## Density of states near the Fermi level, mean nearest-neighbour distance and work function of films with (10-11) faces

A table of 12 films with (10-11) faces is given below, with the density of states near the Fermi level, mean nearest-neighbour distance and work function of each. These quantities were computed with PBEsol, and GPAW was used for the calculations.

```
crystal	crystal structure	film	DOS within 0.2 eV of the Fermi level (states/eV per atom)	mean nearest-neighbour distance (Å)	work function (eV)
Y(10-11)	hcp	8.2 Å	2.2	3.396	3.21
Nb2WMo2(10-11)	R-3m	11.3 Å	0.8	2.674	3.48
Ba2P(10-11)	R-3m	3.9 Å	0.8	3.025	2.47
BaTl2(10-11)	P6_3/mmc	8.0 Å	0.7	3.227	3.19
Al(10-11)	hcp	10.9 Å	0.5	2.828	4.15
PtTe(10-11)	R-3m	6.8 Å	0.5	2.586	4.38
HfCu2P2(10-11)	P-3m1	8.6 Å	0.4	2.325	5.27
Li3Al2(10-11)	–	11 Å, Li at the surface	0.3	2.726	3.27
Li7Zn2Al6(10-11)	–	11 Å, Zn at the surface	0.3	2.684	3.73
BaGe3(10-11)	P6_3/mmc	11.5 Å	0.2	2.801	3.63
GeP3(10-11)	R-3m	15.4 Å	0.2	2.286	4.47
ZrAl2B6(10-11)	–	12 Å, Zr at the surface	0.2	1.909	3.95
```

Of all crystals in the table, Y(10-11) has the largest mean nearest-neighbour distance, 3.396 Å, while ZrAl2B6(10-11) has the smallest mean nearest-neighbour distance, 1.909 Å. When the crystals are compared in pairs, the one with the larger mean nearest-neighbour distance usually has the smaller work function. Not all crystals follow the trend, as Al(10-11) and Nb2WMo2(10-11) show. The mean nearest-neighbour distance is larger for Al(10-11) (2.828 Å versus 2.674 Å), but the work function of Al(10-11), 4.15 eV, is larger than that of Nb2WMo2(10-11), 3.48 eV. A further exception is found for Y(10-11) and Ba2P(10-11). The larger mean nearest-neighbour distance is held by Y(10-11) (3.396 Å against 3.025 Å), yet its work function is larger: 3.21 eV compared with 2.47 eV for Ba2P(10-11).